**Effective electron mass, effective hole mass and lattice parameter a for a set of crystals with the rock-salt structure**

The table lists effective electron mass, effective hole mass and lattice parameter a for 6 crystals with the rock-salt structure. All values were calculated with PBEsol+D3 in SIESTA.

```
crystal  electron mass (mₑ)  hole mass (mₑ)  a (Å)
SrO                   0.481            0.79  5.102
NaH                   0.449            1.38  4.734
NaCl                  0.387            1.24  5.585
CaSe                  0.350            0.37  5.842
NaBr                  0.303            0.93  5.876
NaI                   0.256            0.70  6.312
```

As a rule, the entries with a larger effective electron mass are those with a smaller lattice parameter a. Compare SrO with NaH. SrO has the larger effective electron mass, 0.481 mₑ against 0.449 mₑ, and still its lattice parameter a of 5.102 Å is larger than the 4.734 Å of NaH. At the top of the range in lattice parameter a stands NaI with 6.312 Å. At the bottom stands NaH with 4.734 Å. The series NaCl 5.585 Å, NaBr 5.876 Å, NaI 6.312 Å replaces one element by the next one down its group. The lattice parameter a grows at each step.